# Table of bulk modulus and volume per atom for crystals that contain tellurium

Below are bulk modulus and volume per atom for 7 crystals that contain tellurium. Every value is a calculated result. The calculations used PET-OMat-S+D3(BJ) and were run in UPET.

```
crystal,structure,bulk modulus (GPa),volume per atom (Å³)
Cd4Te2SeS,R3m,44.69,30.645
Hg3Te2Se,P3m1,40.68,33.287
CdTe,wurtzite,40.63,34.714
MnHgTe2,Cm,40.18,32.444
Bi6Te4Se3S2,Cm,34.14,30.071
TeSe11,C2,25.83,25.740
SiTeS,Ima2,14.15,28.737
```

The largest volume per atom in the table is that of CdTe, 34.714 Å³. The smallest is that of TeSe11, 25.740 Å³. As a rule, the bulk modulus is higher in crystals whose volume per atom is larger. The tendency does not hold for every pair. For CdTe, the volume per atom is larger than for Cd4Te2SeS (34.714 Å³ and 30.645 Å³), but the bulk modulus is lower (40.63 GPa and 44.69 GPa).